**Computed density, lattice parameter a and density of states near the Fermi level for crystals of space group Pm-3n**

Using VASP with PBE, we computed the density, lattice parameter a and density of states near the Fermi level of 7 crystals of space group Pm-3n, and the table reports the results. The mean atomic mass in the table is not a result of the calculations but follows directly from the formula. Because PBE usually gives volumes slightly larger than measured, the densities it gives are usually slightly too low.

| crystal | density (g/cm³) | a (Å) | mean atomic mass (u) | DOS within 0.2 eV of the Fermi level (states/eV per atom) |
|---|---|---|---|---|
| V3Ga | 6.74 | 4.787 | 55.64 | 1.81 |
| TaGe3 | 9.53 | 5.180 | 99.71 | 1.00 |
| Zr3Au | 9.28 | 5.523 | 117.66 | 1.09 |
| V3Pb | 9.43 | 5.024 | 90.01 | 1.35 |
| Ta | 16.05 | 5.311 | 180.95 | 0.96 |
| Na | 1.04 | 6.653 | 22.99 | 0.46 |
| RuW3 | 17.47 | 4.988 | 163.15 | 1.06 |

Crystals with a higher density of states near the Fermi level tend to have a smaller lattice parameter a, although the trend is not strict. Compared with TaGe3, Zr3Au has a higher density of states near the Fermi level (1.09 states/eV per atom versus 1.00 states/eV per atom) but a lattice parameter a that is larger (5.523 Å versus 5.180 Å), contrary to the general tendency.